### Minimum direct gap, ionisation energy and surface energy of films that contain sodium, as calculated

Let's start with the table. It holds the minimum direct gap, ionisation energy and surface energy of 9 films that contain sodium, all computed with PBE in VASP.

\begin{tabular}{lrrrrr}
\hline
crystal & crystal structure & film & minimum direct gap (eV) & ionisation energy (eV) & surface energy (J/m²) \\
\hline
NaYbS2(11-20) & R-3m & 5.9 Å & 1.8 & 4.6 & 0.9 \\
K2NaAlAs2(010) & Ibam & 22.7 Å & 1.0 & 2.0 & 0.2 \\
Na2La2Sb2O(100) & Imm2 & 4.7 Å & 1.1 & 3.2 & 0.4 \\
NaSbSeS(11-20) & R3m & 10.2 Å & 1.1 & 4.7 & 0.3 \\
CsNa2BO3(100) & Pmmn & 14.7 Å & 2.1 & 4.1 & 0.6 \\
K4NaCl5(100) & C2/m & 19.1 Å & 3.7 & 4.8 & 0.3 \\
NaGeN(11-20) & P6\_3mc & 9.3 Å & 1.0 & 3.1 & 0.6 \\
Na2SO4(001) & Fddd & 12.5 Å & 4.7 & 7.0 & 0.3 \\
NaS2(110) & I-42d & 6.9 Å & 2.0 & 5.3 & 0.2 \\
\hline
\end{tabular}

Roughly speaking, the crystals that have the larger minimum direct gap are also the ones with the higher ionisation energy, though there are exceptions. CsNa2BO3(100) and NaSbSeS(11-20) go against the trend. CsNa2BO3(100) has the larger minimum direct gap of the two (2.1 eV versus 1.1 eV), but its ionisation energy of 4.1 eV is lower than the 4.7 eV we get for NaSbSeS(11-20).